**Films that contain arsenic: ionisation energy, electron affinity and minimum direct gap**

The table lists the ionisation energy, electron affinity and minimum direct gap of 15 films that contain arsenic, which we calculate with HSE06+D3(BJ) in VASP 6.6.1. The structures come from a prior relaxation with r2SCAN.

| crystal | crystal structure | film | ionisation energy (eV) | electron affinity (eV) | minimum direct gap (eV) |
|---|---|---|---|---|---|
| GaIn2SbAs2(010) | Imm2 | 6.4 Å | 4.9 | 4.08 | 1.28 |
| BeSnAs2(110) | I-42d | 15.8 Å | 5.3 | 4.32 | 1.34 |
| Ga2InSbAs2(11-20) | P3m1 | 4.3 Å | 5.5 | 3.45 | 2.21 |
| AlIn2SbAs2(100) | Imm2 | 4.4 Å | 5.5 | 3.47 | 2.06 |
| In3Sb2As(100) | I-4m2 | 6.8 Å | 5.0 | 4.23 | 1.19 |
| Ga3In2As4P(11-20) | R3m | 8.2 Å | 5.4 | 3.64 | 1.87 |
| CdSnAs2(110) | I-42d | 8.7 Å | 5.3 | 4.06 | 1.36 |
| Al2InSb2As(010) | Cm | 8.7 Å | 5.3 | 3.74 | 1.75 |
| BaAgAs(11-20) | P6_3/mmc | 4.6 Å | 3.7 | 2.38 | 1.33 |
| CdGeAs2(110) | I-42d | 4.2 Å | 5.7 | 4.17 | 1.57 |
| Ga4Sb3As(010) | Cm | 10.6 Å | 5.0 | 3.87 | 1.16 |
| Ga3Sb2As(010) | Imm2 | 19.0 Å | 4.9 | 3.94 | 0.99 |
| GaIn2Sb2As(010) | Imm2 | 13.3 Å | 4.8 | 4.19 | 0.64 |
| In3AsPN(010) | Cm | 8.1 Å | 5.6 | 4.05 | 1.59 |
| InAs(10-10) | wurtzite | 7.4 Å | 5.3 | 3.82 | 1.46 |

Crystals with a larger minimum direct gap mostly have a higher ionisation energy as well. One exception involves Ga3In2As4P(11-20) and CdGeAs2(110). The minimum direct gap of Ga3In2As4P(11-20) is larger (1.87 eV against 1.57 eV), but its ionisation energy is lower (5.4 eV against 5.7 eV). BeSnAs2(110) and BaAgAs(11-20) have nearly the same minimum direct gap (1.34 eV and 1.33 eV) but clearly different values of the ionisation energy (5.3 eV and 3.7 eV).